## Calculated volume per atom, effective hole mass and effective electron mass of crystals that contain hafnium

The volume per atom, effective hole mass and effective electron mass of the 8 crystals that contain hafnium in the following table are calculated values, obtained with LDA as implemented in GPAW 26.7.0.

```json
[
  {"crystal": "HfS3", "structure": "P2_1/m", "volume per atom (Å³)": 19.2, "hole mass (mₑ)": 0.615, "electron mass (mₑ)": 0.605},
  {"crystal": "HfPdGe", "structure": "half-Heusler", "volume per atom (Å³)": 18.1, "hole mass (mₑ)": 0.459, "electron mass (mₑ)": 0.643},
  {"crystal": "ZrHfNi2Sn2", "structure": "R3m", "volume per atom (Å³)": 17.9, "hole mass (mₑ)": 0.589, "electron mass (mₑ)": 0.507},
  {"crystal": "Hf2GeN4", "structure": "R3m", "volume per atom (Å³)": 11.9, "hole mass (mₑ)": 0.817, "electron mass (mₑ)": 0.176},
  {"crystal": "ZrHf3O8", "structure": "C2/m", "volume per atom (Å³)": 12.2, "hole mass (mₑ)": 1.921, "electron mass (mₑ)": 0.746},
  {"crystal": "HfSiGePbO8", "structure": "P-1", "volume per atom (Å³)": 10.6, "hole mass (mₑ)": 1.614, "electron mass (mₑ)": 0.348},
  {"crystal": "Hf3Ge3N8", "structure": "P-6", "volume per atom (Å³)": 14.3, "hole mass (mₑ)": 1.297, "electron mass (mₑ)": 0.339},
  {"crystal": "HfRhAs", "structure": "half-Heusler", "volume per atom (Å³)": 17.8, "hole mass (mₑ)": 0.269, "electron mass (mₑ)": 0.213}
]
```

The volume per atom and the effective hole mass tend to move in opposite directions: where the volume per atom is larger, the effective hole mass is mostly smaller. The tendency does not hold for every pair. HfS3 has the larger volume per atom (19.2 Å³ against 17.8 Å³ for HfRhAs), yet its effective hole mass of 0.615 mₑ is larger than that of HfRhAs, at 0.269 mₑ. At one end of the range stands HfS3, whose volume per atom of 19.2 Å³ is the largest in the table, and at the other end HfSiGePbO8, with 10.6 Å³. For the 4 crystals that contain germanium, the mean volume per atom comes to 13.7 Å³, and for the others to 16.8 Å³.

Because LDA usually underestimates volumes slightly, the densities it gives are slightly higher than measured.